Table of surface energy and mean nearest-neighbour distance for films that contain lead

For 12 films that contain lead, the surface energy and mean nearest-neighbour distance were calculated with PET-MAD-S 1.6 in UPET and are given below.

```
crystal          crystal structure    film  surface energy (J/m²)  mean nearest-neighbour distance (Å)
SrPb(010)                     Cmcm  12.4 Å                   0.34                                3.323
PbTe(001)                rock salt   9.8 Å                   0.28                                3.183
InPb4Te5(100)               I4/mmm   6.8 Å                   0.45                                3.028
CsPbBr3(010)                  Pnma   7.0 Å                   0.20                                2.995
Pb3Te2S(10-10)               P-3m1  11.7 Å                   0.37                                2.981
PbSe(001)                rock salt  18.6 Å                   0.20                                2.868
SnPbTeSe(11-20)                R3m   8.8 Å                   0.23                                2.858
Pb5Te2S3(11-20)               R-3m   6.5 Å                   0.55                                2.839
RhPb(10-10)                 P6/mmm  11.4 Å                   1.13                                2.748
CdPbSeS(11-20)                P3m1   4.1 Å                   0.31                                2.686
AgPbAsS3(001)               P2_1/c   3.6 Å                   0.20                                2.407
LiBe2GePb(100)              P4/nmm   3.9 Å                   0.49                                2.359
```

The largest mean nearest-neighbour distance belongs to SrPb(010) and the smallest mean nearest-neighbour distance to LiBe2GePb(100). No systematic dependence of the mean nearest-neighbour distance on the surface energy is apparent.